Longitudinal speed of sound, density, Poisson's ratio and shear modulus computed for crystals that contain palladium

MACE was used to calculate the longitudinal speed of sound, density, Poisson's ratio and shear modulus of 10 crystals that contain palladium with MACE-MPA-0, and the results were entered in the table.

| crystal | longitudinal speed of sound (km/s) | density (g/cm³) | Poisson's ratio | shear modulus (GPa) |
|---|---|---|---|---|
| Co2Ni4PdPt (Pmmm) | 5.479 | 11.09 | 0.29 | 97.65 |
| In3Pd8Sn (P-6m2) | 3.803 | 10.52 | 0.41 | 24.24 |
| CoNi3Pd4 (R3m) | 5.147 | 10.24 | 0.32 | 71.57 |
| Ni2Pd3PtSi3 (Amm2) | 5.113 | 9.86 | 0.35 | 59.94 |
| MnFePd (I4mm) | 4.553 | 8.73 | 0.30 | 52.45 |
| MgGa6Pd (P4/mmm) | 3.312 | 6.01 | 0.44 | 7.20 |
| K2Pd3Te4 (Fddd) | 2.118 | 5.48 | 0.39 | 4.33 |
| CoPd2Si6 (Immm) | 5.602 | 5.39 | 0.44 | 19.10 |
| NiPd3Si8 (Pmmm) | 5.520 | 5.31 | 0.43 | 19.14 |
| Mg4CdPdAs4 (Pm) | 3.898 | 4.85 | 0.39 | 13.42 |

The table showed a tendency for crystals of higher density to have a higher shear modulus. Not every crystal followed this tendency. MgGa6Pd, with a density of 6.01 g/cm³, had a higher density than NiPd3Si8 (5.31 g/cm³), yet its shear modulus of 7.20 GPa was lower than the 19.14 GPa of NiPd3Si8. The tendency did not hold for In3Pd8Sn and Ni2Pd3PtSi3 either. Of the two, In3Pd8Sn had the higher density (10.52 g/cm³, against 9.86 g/cm³ for Ni2Pd3PtSi3), and yet the shear modulus of In3Pd8Sn, 24.24 GPa, was lower than the 59.94 GPa of Ni2Pd3PtSi3. Averaged over the 4 crystals that contain nickel, the density was 9.12 g/cm³, and over the rest 6.83 g/cm³. The highest density was calculated for Co2Ni4PdPt, at 11.09 g/cm³, and the lowest density for Mg4CdPdAs4, at 4.85 g/cm³.